Values of band gaps for crystals that contain oxygen

The following table covers 10 crystals that contain oxygen. It shows their calculated band gaps, obtained with r2SCAN in VASP 6.6.1. The atomic positions and cell shapes had already been relaxed with PBE. The present calculations start from those structures. Unlike the other columns, the mean atomic mass was not computed. It is simply read off from the formula.

```
crystal	structure	mean atomic mass (u)	band gap (eV)
Ga2O3	R-3c	37.5	3.02
ZrHf2GeO8	P2	54.1	4.21
BiVO4	P-4m2	54.0	0.00
RbAgO	I4/mmm	69.8	1.75
Na2NbSbO6	R3	35.7	3.16
YTaO4	C2/c	55.6	4.53
SnSiO4	P-6m2	35.1	3.31
ZrMnO3	R3c	38.8	2.90
ScAl2GaO6	Cm	26.5	4.12
ScZnInO4	R3m	41.3	2.17
```

Knowing the band gap of a crystal here tells us little about its mean atomic mass. The two are not clearly related. Of all the crystals here, YTaO4 has the largest band gap, with 4.53 eV. The smallest band gap is found for BiVO4, with 0.00 eV.